Results for crystals that contain platinum: net spin moments per atom

The table lists the net spin moments per atom of 13 crystals that contain platinum, calculated with optB86b-vdW in VASP. The structures used here were obtained from an earlier relaxation with PBEsol. Mean atomic masses follow from the composition and are not outputs of the calculations.

| crystal | structure | net moment per atom (μB) | mean atomic mass (u) |
|---|---|---|---|
| CrPt2W5 | P-4m2 | 0.09 | 170.17 |
| Cr3Pt2W3 | R32 | 0.29 | 137.21 |
| CoNiPt2 | Cmmm | 0.00 | 126.95 |
| FePt | R-3m | 0.00 | 125.46 |
| MnFePt2 | Pmmm | 0.00 | 125.24 |
| Cr2PtW | Ama2 | 0.18 | 120.73 |
| Fe2Pt | R32 | 1.87 | 102.26 |
| Ti2CoCu2Pt2Ru | Pmmm | 0.00 | 96.62 |
| Co3Pt | Cmmm | 1.35 | 92.97 |
| MnFeCoPt | P4mm | 2.11 | 91.20 |
| CoCu9Pt2 | P4/mmm | 0.12 | 85.08 |
| Co4PtRu2Si2Ge2 | P3m1 | 0.03 | 75.85 |
| MnAl5Co2NiPt | Pm | 0.09 | 56.15 |

For the 4 crystals that contain iron, the net spin moment per atom averages 0.99 μB, compared with 0.24 μB for the rest. The net spin moment per atom and the mean atomic mass show no clear relation in this table.